Computed ionisation energy and band gap of sheets that contain molybdenum

Here we have 6 sheets that contain molybdenum. Their ionisation energy and band gap were computed with vdW-DF-cx, using SIESTA.

| crystal | form | ionisation energy (eV) | band gap (eV) |
|---|---|---|---|
| ZrMo2O8 | single layer | 8.68 | 3.1 |
| MoO3 | 2 layers | 8.36 | 1.5 |
| MoS2 | parallel, S over S | 5.75 | 1.6 |
| WMoS4 | 2 layers | 5.34 | 1.3 |
| MoTe2 | single layer | 4.98 | 1.1 |
| MoTeSe | 2 layers | 4.23 | 0.7 |

The largest band gap in the table belongs to ZrMo2O8 (3.1 eV), the smallest to MoTeSe (0.7 eV). There is a clear tendency in the table for a higher ionisation energy to come with a larger band gap. The tendency does not hold for MoO3 and MoS2. The ionisation energy is 8.36 eV for MoO3 and 5.75 eV for MoS2, while the band gap is 1.5 eV and 1.6 eV respectively, so the band gap of MoO3 is smaller.